**Density, transverse speed of sound and bulk modulus of crystals that contain caesium**

We report density, transverse speed of sound and bulk modulus of 8 crystals that contain caesium, all computed with PET-MAD-S 1.6 using UPET.

```
crystal             density (g/cm³)  transverse speed of sound (km/s)  bulk modulus (GPa)
CsRbMg2F6 (P4/mmm)            4.494                               3.2               73.92
CsRbSCl6 (P4/nmm)             2.963                               1.7               13.10
CsRbPtI6 (F-43m)              5.234                               1.1               10.03
Cs2AgAsCl6 (Fm-3m)            3.864                               1.9               30.59
CsRbBr2 (R-3m)                3.477                               1.4               11.46
Cs2Rb2Se3S3 (Cm)              3.700                               1.5               14.90
CsGeI2Br (Pmmm)               4.559                               1.5               18.56
Cs3BrCl2 (Immm)               3.406                               1.3               13.19
```

The bulk modulus is highest for CsRbMg2F6, at 73.92 GPa, and lowest for CsRbPtI6, at 10.03 GPa. Where the transverse speed of sound is higher, the bulk modulus is usually higher too. CsRbSCl6 and Cs2Rb2Se3S3 run against this trend. The transverse speed of sound of CsRbSCl6 is higher (1.7 km/s against 1.5 km/s), but its bulk modulus is lower (13.10 GPa against 14.90 GPa).